Crystals of space group R3m that contain selenium: elastic constant C13, density, minimum direct gap and elastic constant C12

For 11 crystals of space group R3m that contain selenium we calculated the elastic constant C13, density, minimum direct gap and elastic constant C12 with r2SCAN, using the unnamed plane-wave code, and the results are collected in the following table.

```
crystal    C13 (GPa)  density (g/cm³)  minimum direct gap (eV)  C12 (GPa)
GeSe           22.89            5.301                      0.7      27.88
Pb4Te3Se       26.60            7.822                      0.7      18.78
Mg2TeSe        27.50            3.545                      2.4      31.25
CaInAsSe       28.59            4.022                      0.8      31.72
MgInAsSe       30.51            4.399                      1.0      39.01
ZnAlSbSe       30.88            4.638                      0.6      34.24
Cd2TeSe        31.06            5.602                      0.6      34.63
Zn2TeSe        31.95            5.465                      1.0      37.18
ZnSe           36.98            5.269                      1.9      48.77
Be3CdSeS3      40.64            3.736                      1.5      43.04
ZnBe3SeS3      41.44            3.385                      3.3      47.71
```

The elastic constant C13 spans from 22.89 GPa for GeSe to 41.44 GPa for ZnBe3SeS3. Crystals with a higher elastic constant C12 mostly have a higher elastic constant C13 as well.

MgInAsSe and Cd2TeSe go against this. Although MgInAsSe has the higher elastic constant C12 of the two, 39.01 GPa against 34.63 GPa, its elastic constant C13 is lower, 30.51 GPa against 31.06 GPa. If we split the table, the 4 crystals that contain zinc come to a mean elastic constant C13 of 35.31 GPa, compared with 29.68 GPa for the others.